Point defects in crystals that contain selenium compared by maximum shift of a host atom, maximum gap near the Fermi level and defect formation energy

Using PBE in GPAW 26.7.0, we obtained the maximum shift of a host atom, maximum gap near the Fermi level and defect formation energy of 8 point defects in crystals that contain selenium. The table shows them.

| crystal | crystal structure | defect | max. shift of a host atom (Å) | max. gap near the Fermi level (eV) | defect formation energy (eV) |
|---|---|---|---|---|---|
| NaCuSe | Cmme | Se vacancy, +0.8% biaxial strain in the (110) plane, cell of 23 atoms | 1.202 | 0.64 | 2.27 |
| LiGaSe2 | R3m | Se interstitial, cell of 29 atoms | 1.080 | 0.36 | 1.12 |
| Zn3SeS2 | Cm | S vacancy (site 1 of 2), +1.2% biaxial strain in the (11-20) plane, cell of 23 atoms | 0.657 | 1.19 | 3.67 |
| As4Se3S3 | – | S vacancy (site 2 of 3), sheet, cell of 29 atoms | 0.442 | 0.66 | 1.02 |
| Ge7Te4SeS2 | Cm | Ge vacancy (site 3 of 7), cell of 41 atoms | 0.345 | 0.52 | 0.73 |
| MgPb2SeS2 | Immm | Mg vacancy, cell of 29 atoms | 0.324 | 0.77 | 3.40 |
| SnPbTeSe | R3m | Pb vacancy, cell of 27 atoms | 0.224 | 0.51 | 1.42 |
| Zn2SeS | P-4m2 | Zn interstitial, cell of 33 atoms | 0.122 | 0.98 | 3.07 |

A trend links the two properties. When the defect formation energy is higher, the maximum gap near the Fermi level is usually larger as well. The Se interstitial in LiGaSe2 and the Ge vacancy in Ge7Te4SeS2 go against this trend. The defect formation energy of the Se interstitial in LiGaSe2 is higher (1.12 eV against 0.73 eV). Yet its maximum gap near the Fermi level is smaller: 0.36 eV against 0.52 eV. The Pb vacancy in SnPbTeSe and the S vacancy in As4Se3S3 also break the trend. The Pb vacancy in SnPbTeSe has the higher defect formation energy (1.42 eV vs. 1.02 eV), yet its maximum gap near the Fermi level is smaller than that of the S vacancy in As4Se3S3 (0.51 eV vs. 0.66 eV). The defect formation energy is highest for the S vacancy in Zn3SeS2, at 3.67 eV, and lowest for the Ge vacancy in Ge7Te4SeS2, at 0.73 eV.

The energies are for neutral defects. Atoms are taken from or given to the pure elements.